The table below holds 18 crystals that contain silicon. Its columns give the minimum direct gaps. The values come from calculations with PBEsol in CP2K 2026.2. These calculations use structures that were relaxed with r2SCAN. Mean atomic mass needs no calculation of the crystal. The formula fixes it.

```json
[
  {"crystal": "Al2SiO5 (Pnma)", "minimum direct gap (eV)": 5.172, "mean atomic mass (u)": 20.3},
  {"crystal": "Si7SnC8 (P3m1)", "minimum direct gap (eV)": 2.482, "mean atomic mass (u)": 25.7},
  {"crystal": "CrSi2 (P6_222)", "minimum direct gap (eV)": 0.534, "mean atomic mass (u)": 36.1},
  {"crystal": "ZrSiGe2O6 (P4/mmm)", "minimum direct gap (eV)": 1.181, "mean atomic mass (u)": 36.1},
  {"crystal": "MgCdSiGeO6 (R3)", "minimum direct gap (eV)": 3.248, "mean atomic mass (u)": 33.3},
  {"crystal": "SiC (wurtzite)", "minimum direct gap (eV)": 3.949, "mean atomic mass (u)": 20.0},
  {"crystal": "Hf3Si3N8 (C2)", "minimum direct gap (eV)": 1.807, "mean atomic mass (u)": 52.3},
  {"crystal": "SiGeO4 (P2)", "minimum direct gap (eV)": 4.393, "mean atomic mass (u)": 27.5},
  {"crystal": "HfSiO4 (R-3m)", "minimum direct gap (eV)": 1.746, "mean atomic mass (u)": 45.1},
  {"crystal": "SiO2 (P4_12_12)", "minimum direct gap (eV)": 6.289, "mean atomic mass (u)": 20.0},
  {"crystal": "SnSiO4 (P321)", "minimum direct gap (eV)": 2.507, "mean atomic mass (u)": 35.1},
  {"crystal": "Si2GeO6 (C2)", "minimum direct gap (eV)": 4.932, "mean atomic mass (u)": 25.0},
  {"crystal": "Si3SnO8 (Immm)", "minimum direct gap (eV)": 3.471, "mean atomic mass (u)": 27.6},
  {"crystal": "Zr3Si3N8 (C2)", "minimum direct gap (eV)": 1.518, "mean atomic mass (u)": 33.6},
  {"crystal": "Ca2SiO4 (P6_3mc)", "minimum direct gap (eV)": 3.160, "mean atomic mass (u)": 24.6},
  {"crystal": "SiGe2 (C2/c)", "minimum direct gap (eV)": 0.538, "mean atomic mass (u)": 57.8},
  {"crystal": "CaCdSi2O6 (C2/c)", "minimum direct gap (eV)": 3.734, "mean atomic mass (u)": 30.5},
  {"crystal": "SiC (P6_3mc)", "minimum direct gap (eV)": 3.180, "mean atomic mass (u)": 20.0}
]
```

Look at the mean atomic mass and the minimum direct gap side by side. Where the mean atomic mass is higher, the minimum direct gap is mostly smaller. Compare SiGeO4 with SiC (P6_3mc). The mean atomic mass of SiGeO4 is higher, 27.5 u against 20.0 u. But the minimum direct gap of SiGeO4 is larger, 4.393 eV against 3.180 eV.